# Maximum zone-centre phonon frequency without LO shift, minimum optical phonon frequency, density and lattice parameter a for a set of crystals of space group P6_222

We calculated the maximum zone-centre phonon frequency without LO shift, minimum optical phonon frequency, density and lattice parameter a of 14 crystals of space group P6_222 with PBEsol, using the unnamed plane-wave code. The results are collected in the table.

| crystal | max. phonon at Γ, no LO shift (cm⁻¹) | min. optical phonon at Γ (cm⁻¹) | density (g/cm³) | a (Å) |
|---|---|---|---|---|
| NbSi2 | 398.30 | 140 | 5.74 | 4.771 |
| WSi2 | 419.36 | 155 | 9.98 | 4.577 |
| CO2 | 1241.31 | -245 | 3.02 | 4.251 |
| TaAl2 | 349.03 | -64 | 7.89 | 4.974 |
| TaAs2 | 207.93 | 71 | 11.17 | 4.863 |
| SrPt2Si | 469.92 | 37 | 10.57 | 6.155 |
| MoSi2 | 417.64 | 193 | 6.37 | 4.575 |
| SnO2 | 883.24 | -92 | 3.69 | 5.978 |
| MoSn2 | 213.29 | 85 | 9.65 | 5.178 |
| TaGe2 | 251.84 | 79 | 11.42 | 4.941 |
| MoC2 | 703.14 | -459 | 7.76 | 4.054 |
| SiO2 | 1174.58 | -64 | 2.41 | 5.080 |
| WAs2 | 236.62 | -86 | 11.60 | 4.695 |
| MoPb2 | 155.90 | 50 | 13.12 | 5.445 |

- The maximum zone-centre phonon frequency without LO shift ranges from 155.90 cm⁻¹ for MoPb2 to 1241.31 cm⁻¹ for CO2.
- If one sorts the crystals by maximum zone-centre phonon frequency without LO shift, the density mostly moves the other way: a higher maximum zone-centre phonon frequency without LO shift tends to come with a lower density.
- The tendency does not hold for SrPt2Si and NbSi2. With 469.92 cm⁻¹ against 398.30 cm⁻¹, SrPt2Si has the higher maximum zone-centre phonon frequency without LO shift, but with 10.57 g/cm³ against 5.74 g/cm³, its density is higher.
- The 3 crystals that contain oxygen have a mean maximum zone-centre phonon frequency without LO shift of 1099.71 cm⁻¹. For the others, the mean is 347.54 cm⁻¹.

If the table shows a negative phonon frequency, that frequency is in fact imaginary. The structure is then not stable in this form.